## Calculated surface energy and mean nearest-neighbour distance of films that contain yttrium

This table covers 9 films that contain yttrium. For each crystal it gives the surface energy and mean nearest-neighbour distance. The values come from calculations with PET-OMAD-S, run in UPET.

```
crystal        crystal structure    film  surface energy (J/m²)  mean nearest-neighbour distance (Å)
Y2O3(0001)                 P-3m1   5.9 Å                  0.864                                2.265
YAu(110)               CsCl type   7.6 Å                  0.969                                2.991
YSc2InN4(100)              I-4m2   9.2 Å                  1.022                                2.211
KYS2(11-20)                 R-3m  10.1 Å                  0.762                                2.760
YPtSb(110)          half-Heusler  11.5 Å                  1.285                                2.745
YSb(001)               rock salt  18.6 Å                  0.621                                3.026
LaYO3(010)                P2_1/m   7.6 Å                  1.140                                2.219
YPbPSe(110)               P4/mmm   5.9 Å                  0.403                                2.777
LuYO3(11-20)               P-3m1   7.2 Å                  1.272                                2.152
```

The surface energy ranges from 0.403 J/m² for YPbPSe(110) to 1.285 J/m² for YPtSb(110). In most cases, the crystal with the larger mean nearest-neighbour distance has the lower surface energy. Compare YPtSb(110) with YSc2InN4(100). The mean nearest-neighbour distance is larger for YPtSb(110) (2.745 Å against 2.211 Å). The surface energy is higher for YPtSb(110) (1.285 J/m² against 1.022 J/m²). This runs against the tendency. Another counterexample involves YAu(110) and KYS2(11-20). Of the two, YAu(110) has the larger mean nearest-neighbour distance: 2.991 Å, while KYS2(11-20) has 2.760 Å. Still, YAu(110) has a surface energy of 0.969 J/m², which is higher than the 0.762 J/m² of KYS2(11-20). KYS2(11-20) has a mean nearest-neighbour distance of 2.760 Å, close to the 2.777 Å of YPbPSe(110). Its surface energy of 0.762 J/m² is clearly apart from the 0.403 J/m² of YPbPSe(110).